Calculated effective hole mass and band gap of crystals of three elements

The table lists the effective hole mass and band gap of 9 crystals of three elements, as calculated with BLYP in VASP 6.6.1.

| crystal | hole mass (mₑ) | band gap (eV) |
|---|---|---|
| Al3InO6 (R3) | 2.371 | 3.44 |
| HfGeO4 (Cmmm) | 1.830 | 1.36 |
| TiSiC2 (R3m) | 1.491 | 1.33 |
| Si3SnO8 (Immm) | 1.477 | 3.03 |
| TiSiC2 (P-4m2) | 1.285 | 0.47 |
| Zr3Si3N8 (R-3m) | 0.661 | 1.16 |
| Zr3Hf3N8 (R-3m) | 0.652 | 0.85 |
| ZrCdN2 (P3m1) | 0.431 | 1.10 |
| B2PN (P3m1) | 0.362 | 1.10 |

Crystals with a larger effective hole mass mostly have a larger band gap as well. An exception is seen for TiSiC2 (P-4m2) and ZrCdN2: TiSiC2 (P-4m2) has the larger effective hole mass of the two (1.285 mₑ against 0.431 mₑ), yet its band gap is smaller (0.47 eV against 1.10 eV).

The effective hole mass ranges from 0.362 mₑ for B2PN to 2.371 mₑ for Al3InO6. The 4 crystals that contain nitrogen have a mean effective hole mass of 0.526 mₑ, against 1.691 mₑ for the remaining crystals. The crystals TiSiC2 (R3m) and Si3SnO8 have nearly the same effective hole mass (1.491 mₑ and 1.477 mₑ) but clearly different values of band gap (1.33 eV and 3.03 eV).